Point defects in crystals that contain lead, calculated distance to the site's neighbours, change in volume per atom and maximum atomic spin moment

Each row gives distance to the site's neighbours, change in volume per atom and maximum atomic spin moment for one of 7 point defects in crystals that contain lead. The values come from PBE calculations in VASP.

| crystal | crystal structure | defect | mean distance to neighbours (Å) | change in volume (%) | max. spin moment of an atom (μB) |
|---|---|---|---|---|---|
| EuPbS2 | R-3m | 25% Li | 2.9611 | −3.3 | 6.479 |
| PbTiO3 | P4mm | Bi-doped, cell of 30 atoms | 2.2903 | −0.9 | 0.216 |
| MgSn2PbO6 | R3 | N-doped, cell of 30 atoms | 2.1507 | −0.2 | 0.253 |
| GePbB2O6 | R-3 | Bi-doped, cell of 40 atoms | 2.5819 | 0.5 | 0.403 |
| PbICl | Pnma | Te-doped, cell of 24 atoms | 3.2037 | 2.7 | 0.320 |
| Al2SnPbO6 | R3 | 8.33% P | 2.4726 | 8.6 | 0.287 |
| TiSnPb2O6 | I4mm | 16.7% F | 2.2606 | 9.3 | 0.296 |

- EuPbS2 with 25% Li and Bi-doped PbTiO3 mark the two ends of the maximum atomic spin moment range. The value is 6.479 μB for EuPbS2 with 25% Li and 0.216 μB for Bi-doped PbTiO3.
- Crystals with a larger distance to the site's neighbours mostly have a larger maximum atomic spin moment as well.
- Compare Bi-doped PbTiO3 with N-doped MgSn2PbO6. The distance to the site's neighbours is 2.2903 Å for Bi-doped PbTiO3 and 2.1507 Å for N-doped MgSn2PbO6. The maximum atomic spin moment is 0.216 μB for Bi-doped PbTiO3 and 0.253 μB for N-doped MgSn2PbO6, so Bi-doped PbTiO3 has the smaller maximum atomic spin moment despite its larger distance to the site's neighbours.